The density of states near the Fermi level and Fermi velocity of 12 crystals that contain yttrium were calculated with PBE, using FLEUR, and are collected in the table. The calculations used structures previously relaxed with PBEsol.

```
crystal	structure	DOS within 0.2 eV of the Fermi level (states/eV per atom)	mean Fermi velocity (×10⁵ m/s)
Y2C	R-3m	0.919	2.3
YZn	CsCl type	1.153	2.9
YTl	CsCl type	0.683	3.6
YRh	CsCl type	0.524	4.9
YCdSn2	Amm2	0.587	5.1
YScTe2	R-3m	0.668	5.5
YSi2	R-3m	0.429	5.5
YAg2	I4/mmm	0.410	5.7
YB2	P6/mmm	0.322	6.0
YAu	CsCl type	0.609	6.1
YGa2	P6/mmm	0.415	6.4
YAl3	Cu3Au type	0.316	7.8
```

For the majority of entries, a higher density of states near the Fermi level is accompanied by a lower Fermi velocity. Comparing YAu with YSi2 gives a counterexample. The density of states near the Fermi level of YAu (0.609 states/eV per atom) exceeds that of YSi2 (0.429 states/eV per atom), while the Fermi velocity of YAu (6.1 ×10⁵ m/s) is higher than that of YSi2 (5.5 ×10⁵ m/s). YZn has the highest density of states near the Fermi level in the table (1.153 states/eV per atom), and YAl3 the lowest density of states near the Fermi level (0.316 states/eV per atom).